Comparing change in volume per atom, maximum gap near the Fermi level and distance to the site's neighbours in aluminium-doped crystals

Here we have 15 aluminium-doped crystals, and for each one the table lists the change in volume per atom, maximum gap near the Fermi level and distance to the site's neighbours, all calculated with r2SCAN in the unnamed code.

| crystal | crystal structure | defect | change in volume (%) | max. gap near the Fermi level (eV) | mean distance to neighbours (Å) |
|---|---|---|---|---|---|
| YGaO3 | P6_3cm | Al-doped, cell of 30 atoms | -0.8 | 3.8 | 1.902 |
| MgZnSn2O6 | R3 | Al-doped, cell of 40 atoms | -0.4 | 2.5 | 1.924 |
| MgZn2O3 | I-4m2 | Al-doped, −2.4% biaxial strain in the (001) plane, cell of 54 atoms | 0.0 | 1.9 | 1.792 |
| MgZn2Hg2Te5 | I-4m2 | Al-doped, cell of 50 atoms | 0.3 | 0.6 | 2.661 |
| Ge3Sn | P3m1 | Al-doped, cell of 36 atoms | 0.0 | 0.2 | 2.512 |
| InCdAgSe3 | Cm | Al-doped, cell of 36 atoms | -0.5 | 0.2 | 2.431 |
| CuBC4N4 | P-43m | Al-doped, cell of 40 atoms | -1.3 | 2.4 | 1.828 |
| Si3SnO8 | Immm | Al-doped, cell of 48 atoms | 1.1 | 4.5 | 1.898 |
| Pt2Bi2O7 | Fd-3m | Al-doped, cell of 44 atoms | -1.5 | 1.0 | 1.957 |
| HgZnTe2 | R3m | Al-doped, cell of 28 atoms | 1.6 | 0.3 | 2.687 |
| In5AgSe4S4 | P-42m | Al-doped, cell of 28 atoms | -1.7 | 0.7 | 2.356 |
| ZnS | R3m | Al-doped, cell of 40 atoms | 0.6 | 2.7 | 2.286 |
| TiSiN2O | Cc | Al-doped, cell of 30 atoms | 1.8 | 2.9 | 1.828 |
| ZnCd3Te2Se2 | P3m1 | Al-doped, cell of 32 atoms | 1.3 | 0.4 | 2.516 |
| MnNiHO3 | Cmc2_1 | Al-doped, cell of 24 atoms | -1.4 | 1.6 | 1.871 |

On average, the 7 crystals that contain oxygen come to a maximum gap near the Fermi level of 2.6 eV, while the remaining crystals average 0.9 eV. Broadly, crystals with a larger maximum gap near the Fermi level have a smaller distance to the site's neighbours, though not every pair follows this.

One exception is Al-doped YGaO3 against Al-doped MgZn2O3: Al-doped YGaO3 has the larger maximum gap near the Fermi level (3.8 eV against 1.9 eV), yet its distance to the site's neighbours is larger, 1.902 Å against 1.792 Å. If you put Al-doped ZnS next to Al-doped MnNiHO3, you see the tendency fail again. The maximum gap near the Fermi level of Al-doped ZnS is larger (2.7 eV against 1.6 eV), but its distance to the site's neighbours (2.286 Å) is larger than that of Al-doped MnNiHO3 (1.871 Å).